This table contains formation energy, density, density of states near the Fermi level and volume per atom of 16 crystals that contain sulfur, computed at the rev-vdW-DF2 level with VASP 6.6.1.

```
crystal      structure  formation energy (eV/atom)  density (g/cm³)  DOS within 0.2 eV of the Fermi level (states/eV per atom)  volume per atom (Å³)
Ti2SeSO          P-6m2                      -1.894            4.917                                                        0.7                  15.0
NiAsS3            C2/m                      -0.197            4.179                                                        0.5                  18.3
NiSnS3             R3m                      -0.394            4.917                                                        0.5                  18.5
TaCrSe2S2         P3m1                      -0.782            6.625                                                        0.5                  19.0
AsS          rock salt                       0.081            4.643                                                        0.7                  19.1
NbVSe2S2         P-3m1                      -0.952            5.259                                                        0.6                  19.3
NiSbS3            C2/m                      -0.233            4.769                                                        0.5                  19.3
TiMo2Se4S2       P-3m1                      -0.797            5.842                                                        0.4                  19.6
NbSeS            P-3m1                      -1.047            5.566                                                        0.9                  20.3
ReSnS4            P3m1                      -0.333            5.835                                                        0.4                  20.5
Li2SnPbS5         P3m1                      -0.648            4.475                                                        0.3                  20.6
ReTeS              R3m                      -0.079            9.270                                                        0.8                  20.7
Ta2ReSe4S2        P3m1                      -0.647            8.021                                                        0.7                  21.3
ReSnSe2S2         P2/m                      -0.292            6.777                                                        0.6                  21.5
Ge2Pb2Se3S3       C2/m                      -0.249            6.057                                                        0.4                  24.5
Cd2Sn2Se3S          Pm                      -0.494            6.166                                                        0.1                  24.6
```

The highest formation energy in the table is found for AsS (0.081 eV/atom), the lowest for Ti2SeSO (-1.894 eV/atom). No consistent tendency links the formation energy to the volume per atom among the listed crystals. The crystals TaCrSe2S2 and AsS have nearly the same volume per atom (19.0 Å³ and 19.1 Å³) but clearly different values of formation energy (-0.782 eV/atom and 0.081 eV/atom). Averaged over the 9 crystals that contain selenium, the formation energy is -0.795 eV/atom. The remaining crystals average -0.258 eV/atom.